Density, formation energy, maximum zone-centre phonon frequency without LO shift and minimum optical phonon frequency computed for crystals that contain platinum

Below are the density, formation energy, maximum zone-centre phonon frequency without LO shift and minimum optical phonon frequency of 9 crystals that contain platinum. The calculations used PBEsol as implemented in SIESTA.

| crystal | structure | density (g/cm³) | formation energy (eV/atom) | max. phonon at Γ, no LO shift (cm⁻¹) | min. optical phonon at Γ (cm⁻¹) |
|---|---|---|---|---|---|
| TiHgPt2 | Heusler | 16.356 | -0.6850 | 163 | 91 |
| Cu3Pt | Cu3Au type | 13.011 | -0.1285 | 246 | 144 |
| LiPt5 | P6/mmm | 15.746 | 0.0311 | 261 | -104 |
| AlInPt6 | P4/mmm | 17.807 | -0.5147 | 265 | 75 |
| TiPtSi | half-Heusler | 8.975 | -0.9665 | 302 | 259 |
| ZrPtP2 | P4/nmm | 9.140 | -0.8717 | 334 | -85 |
| LuCu4Pt | F-43m | 12.628 | -0.4330 | 342 | 95 |
| PdPtSi | I-4m2 | 12.036 | -0.6575 | 345 | 176 |
| LaAl3Pt | I4mm | 6.851 | -0.8189 | 349 | 75 |

The maximum zone-centre phonon frequency without LO shift and the density tend to move in opposite directions: a higher maximum zone-centre phonon frequency without LO shift usually comes with a lower density. The tendency does not hold for AlInPt6 and Cu3Pt. Although AlInPt6 has a higher maximum zone-centre phonon frequency without LO shift (265 cm⁻¹ against 246 cm⁻¹), its density of 17.807 g/cm³ is higher than the 13.011 g/cm³ of Cu3Pt. The same happens with LuCu4Pt and TiPtSi: LuCu4Pt has the higher maximum zone-centre phonon frequency without LO shift, 342 cm⁻¹ versus 302 cm⁻¹, while its density, 12.628 g/cm³, is higher than that of TiPtSi, 8.975 g/cm³.

A negative frequency in the table stands for an imaginary frequency. It means that the structure is not stable in this form.